This entry collects density, mean nearest-neighbour distance and density of states near the Fermi level for 10 crystals of space group Pmm2 that contain copper. The values come from PBE calculations carried out in CP2K 2026.2. Mean atomic masses are taken from the chemical formula rather than from the calculations.

<table>
<tr><th>crystal</th><th>density (g/cm³)</th><th>mean nearest-neighbour distance (Å)</th><th>DOS within 0.2 eV of the Fermi level (states/eV per atom)</th><th>mean atomic mass (u)</th></tr>
<tr><td>Cu2AgAu</td><td>11.8</td><td>2.738</td><td>0.3</td><td>107.98</td></tr>
<tr><td>TiNi3Cu3W</td><td>9.7</td><td>2.528</td><td>0.9</td><td>74.80</td></tr>
<tr><td>CuAg5Sn2</td><td>9.3</td><td>2.926</td><td>0.3</td><td>105.04</td></tr>
<tr><td>Cu5PdSn2</td><td>9.0</td><td>2.676</td><td>0.3</td><td>82.70</td></tr>
<tr><td>GaCu6Ge</td><td>8.4</td><td>2.613</td><td>0.3</td><td>65.45</td></tr>
<tr><td>AlGaCu6</td><td>7.8</td><td>2.602</td><td>0.3</td><td>59.75</td></tr>
<tr><td>Al4NiCu2Pt</td><td>7.5</td><td>2.555</td><td>0.2</td><td>61.10</td></tr>
<tr><td>Cu3AsP</td><td>5.9</td><td>2.340</td><td>0.5</td><td>59.31</td></tr>
<tr><td>Al5CuRu2</td><td>5.9</td><td>2.596</td><td>0.3</td><td>50.07</td></tr>
<tr><td>Al5NiCu2</td><td>4.7</td><td>2.528</td><td>0.4</td><td>40.09</td></tr>
</table>

The mean nearest-neighbour distance ranges from 2.340 Å for Cu3AsP to 2.926 Å for CuAg5Sn2. As a rule, though not always, a higher mean atomic mass comes with a larger mean nearest-neighbour distance. The tendency does not hold for TiNi3Cu3W and AlGaCu6. Although TiNi3Cu3W has a higher mean atomic mass (74.80 u, against 59.75 u for AlGaCu6), its mean nearest-neighbour distance of 2.528 Å is smaller than the 2.602 Å of AlGaCu6.